# Crystals that contain fluorine compared by band gap, effective electron mass, longitudinal speed of sound and elastic constant C33

The following table gathers the band gap, effective electron mass, longitudinal speed of sound and elastic constant C33 of 15 crystals that contain fluorine. All values come from calculations with PBEsol, carried out in the unnamed code.

```
crystal      structure  band gap (eV)  electron mass (mₑ)  longitudinal speed of sound (km/s)  C33 (GPa)
RbPF6              R-3          7.260               0.585                               2.614         34
KYF4              R-3m          7.232               0.557                               5.061         73
H4NF            P6_3mc          6.186               0.628                               6.356         44
Ba2ClF3            R3m          5.945               0.488                               3.580         54
GaInF6             R-3          4.490               0.501                               3.769         88
Pb2ClF3            R3m          3.847               0.810                               3.011         65
SrCd2F6          P-3m1          3.643               0.500                               4.854        133
Sr2CdSe2F2       P-4m2          1.897               0.256                               4.168         76
La2HS2F          P-6m2          1.794               0.429                               5.389        120
La2HSeSF         P-6m2          1.700               0.405                               5.079        119
La2HSe2F         P-6m2          1.630               0.374                               4.823        120
BaSrCu2S2F2       P4mm          1.629               0.516                               4.665        103
BaReF6            R-3m          1.592               3.722                               3.705        112
BaYSe2F         P4/mmm          1.451               0.306                               4.528        159
RePbF6            R-3m          1.240               1.607                               3.196        132
```

In the table, BaYSe2F has the highest elastic constant C33 and RbPF6 the lowest, with values of 159 GPa and 34 GPa respectively. We can see a general tendency here: where the elastic constant C33 is higher, the band gap is mostly smaller. Looking closely, SrCd2F6 and BaSrCu2S2F2 do not fit the pattern. The elastic constant C33 is 133 GPa for SrCd2F6 and 103 GPa for BaSrCu2S2F2, while the band gap is 3.643 eV for SrCd2F6 and 1.629 eV for BaSrCu2S2F2, so the band gap of SrCd2F6 is larger. Another case of this kind is La2HS2F set beside BaReF6: the elastic constant C33 of La2HS2F is higher (120 GPa versus 112 GPa), whereas its band gap is larger, 1.794 eV against 1.592 eV for BaReF6.